# Films with (0001) faces: surface energy and mean nearest-neighbour distance

The table below lists surface energy and mean nearest-neighbour distance for 8 films with (0001) faces, all calculated with SevenNet-0+D3(BJ) in SevenNet.

| crystal | crystal structure | film | surface energy (J/m²) | mean nearest-neighbour distance (Å) |
|---|---|---|---|---|
| SiO2(0001) | P3_221 | 7.3 Å | 2.425 | 1.592 |
| Si3N4(0001) | P6_3/m | 5.9 Å | 3.020 | 1.660 |
| Al2O3(0001) | R-3c | 8.7 Å | 2.020 | 1.797 |
| Ga2O3(0001) | R-3c | 6.7 Å | 1.113 | 1.877 |
| SnO2(0001) | P3_121 | 8.3 Å | 0.798 | 1.961 |
| GaInO3(0001) | R-3 | 4.7 Å | 1.407 | 2.011 |
| In2O3(0001) | R-3c | 7.4 Å | 1.227 | 2.082 |
| Gd2O3(0001) | P-3m1 | 5.8 Å | 1.113 | 2.314 |

By and large, the surface energy is lower for crystals whose mean nearest-neighbour distance is larger. Against the tendency, GaInO3(0001) and Ga2O3(0001) stand the other way round in surface energy: GaInO3(0001) has the larger mean nearest-neighbour distance (2.011 Å vs. 1.877 Å), but a surface energy of 1.407 J/m², which is higher than 1.113 J/m². In2O3(0001) and SnO2(0001) break the pattern as well. The mean nearest-neighbour distance of In2O3(0001) is larger, at 2.082 Å compared with 1.961 Å, but its surface energy (1.227 J/m²) is higher than that of SnO2(0001) (0.798 J/m²). The largest mean nearest-neighbour distance in the table belongs to Gd2O3(0001) at 2.314 Å, and the smallest to SiO2(0001) at 1.592 Å.